We calculated the shear modulus, bulk modulus and mean nearest-neighbour distance of 8 crystals of space group P-1 with SevenNet-l3i5, using SevenNet 0.13.0, and list them in the following table.

```
crystal      shear modulus (GPa)  bulk modulus (GPa)  mean nearest-neighbour distance (Å)
LiAuS2                         7               16.20                                2.400
Li2BiAsF12                    13               16.09                                1.919
CsRbLu2Se4                    20               35.19                                3.011
NaLiCu2O4                     31               67.21                                1.949
Gd4Lu3ScO12                   69              149.97                                2.187
ZrHfSn2O8                     84              189.70                                2.091
ZrHfGe2O8                    100              201.05                                1.941
Zr4TaNbW2C8                  148              279.86                                2.251
```

Crystals with a higher shear modulus tend to have a higher bulk modulus as well. Li2BiAsF12 runs against this trend: its shear modulus is higher than that of LiAuS2 (13 GPa against 7 GPa), yet its bulk modulus is lower (16.09 GPa against 16.20 GPa).

Of all entries, Zr4TaNbW2C8 has the highest bulk modulus, at 279.86 GPa, and Li2BiAsF12 the lowest bulk modulus, at 16.09 GPa. The mean bulk modulus is 223.54 GPa among the 3 crystals that contain zirconium and 56.93 GPa among the rest.